In this example we computed the elastic constant C44, elastic constant C13 and maximum zone-centre phonon frequency without LO shift of 13 crystals that contain silver. Every calculation used EAM and was run in LAMMPS 22 Jul 2025.

| crystal | structure | C44 (GPa) | C13 (GPa) | max. phonon at Γ, no LO shift (cm⁻¹) |
|---|---|---|---|---|
| Al7Ag | R-3m | 25 | 63.02 | 299.60 |
| Al6CuAg | P4/mmm | 43 | 86.94 | 285.99 |
| Mg3Ag13 | P4mm | 37 | 81.18 | 275.92 |
| Al5Ag3 | P4/mmm | 35 | 86.95 | 268.42 |
| AlCu2Ag | R-3m | 2 | 63.61 | 265.98 |
| NiCu2Ag | P-3m1 | 27 | 83.43 | 262.77 |
| Zr4CoAg | I422 | 38 | 95.01 | 262.41 |
| NiAgPt2 | R-3m | 41 | 130.93 | 253.44 |
| Cu3Ag2 | R-3m | 32 | 83.72 | 243.07 |
| Co2Ag3 | R-3m | 43 | 95.46 | 230.36 |
| CoCuAg2 | P4/mmm | 65 | 120.34 | 225.05 |
| Ag3Pt | P6_3/mmc | 31 | 88.10 | 198.82 |
| ZrAg5 | P4/mmm | 52 | 96.65 | 191.39 |

Next we compared the maximum zone-centre phonon frequency without LO shift with the elastic constant C13. Crystals with a higher maximum zone-centre phonon frequency without LO shift mostly had a lower elastic constant C13, though not in every case. Not all crystals followed this. Compared with Ag3Pt, NiAgPt2 had a higher maximum zone-centre phonon frequency without LO shift, 253.44 cm⁻¹ against 198.82 cm⁻¹, and still a higher elastic constant C13, 130.93 GPa against 88.10 GPa.